We computed the band gaps of 10 crystals of three elements with HSE06 in VASP. The values are listed below. The crystal structures used here had been relaxed beforehand with PBEsol. No calculation is needed for the mean atomic mass, which follows from the formula.

| crystal | mean atomic mass (u) | band gap (eV) |
|---|---|---|
| CdHg2Se3 (Cm) | 125.08 | 0.384 |
| SmPTe (P4/nmm) | 102.98 | 0.000 |
| In2SbN (P-4m2) | 91.35 | 0.000 |
| IClO (R-3) | 59.45 | 2.159 |
| TaSbO5 (I4mm) | 54.67 | 3.706 |
| MgCd3O4 (P3m1) | 53.19 | 1.475 |
| HfTi3N4 (Pm-3m) | 47.26 | 0.000 |
| ZrTiO4 (Cmmm) | 33.85 | 3.628 |
| HfSi5N8 (I-4) | 30.78 | 4.749 |
| LiAlO2 (P4_12_12) | 16.48 | 6.526 |

For the 5 crystals that contain oxygen, the mean band gap comes to 3.499 eV. The other crystals give a mean of 1.027 eV. Looking down the table, one sees that the mean atomic mass mostly runs opposite to the band gap: crystals with a larger band gap usually have a lower mean atomic mass. The trend does not hold for IClO and HfTi3N4. Although IClO has the larger band gap of the two (2.159 eV against 0.000 eV), its mean atomic mass is higher than that of HfTi3N4 (59.45 u against 47.26 u).